**Crystals of space group C2/m: volume per atom and density**

The volume per atom and density shown here for 13 crystals of space group C2/m come from PBEsol calculations run in GPAW 26.7.0. The column for mean atomic mass is derived from the formula alone.

| crystal | volume per atom (Å³) | density (g/cm³) | mean atomic mass (u) |
|---|---|---|---|
| Ag2Au3Sn | 17.992 | 14.2 | 154.2 |
| Pd3Bi2Se2 | 21.307 | 10.0 | 127.9 |
| Si3Pb2 | 26.669 | 6.2 | 99.7 |
| Rh3Te4 | 21.423 | 9.1 | 117.0 |
| SiSn3O8 | 10.957 | 6.5 | 42.7 |
| Ta2MoC3 | 10.701 | 12.8 | 82.3 |
| Zn13Fe | 13.728 | 7.8 | 64.7 |
| TiVB2 | 9.616 | 5.2 | 30.1 |
| Co3Pd2PtO6 | 10.158 | 9.3 | 56.7 |
| Sr | 52.071 | 2.8 | 87.6 |
| V3Te4 | 21.016 | 7.5 | 94.7 |
| Sc2Ti2O7 | 12.987 | 3.5 | 27.1 |
| Cd5TeSe4 | 23.144 | 7.2 | 100.6 |

With 52.071 Å³, Sr has the largest volume per atom listed, while TiVB2 has the smallest at 9.616 Å³. Where the volume per atom is larger, the mean atomic mass tends to be higher too. Compared with Ag2Au3Sn, Sr has the larger volume per atom (52.071 Å³ against 17.992 Å³), yet its mean atomic mass, at 87.6 u against 154.2 u, is lower. A further exception is Si3Pb2: its volume per atom of 26.669 Å³ is larger than the 21.307 Å³ of Pd3Bi2Se2, yet its mean atomic mass, 99.7 u, is lower than that of Pd3Bi2Se2 (127.9 u). Of the crystals in the table, 3 contain oxygen. Their mean volume per atom is 11.367 Å³, while the remaining ones average 21.767 Å³.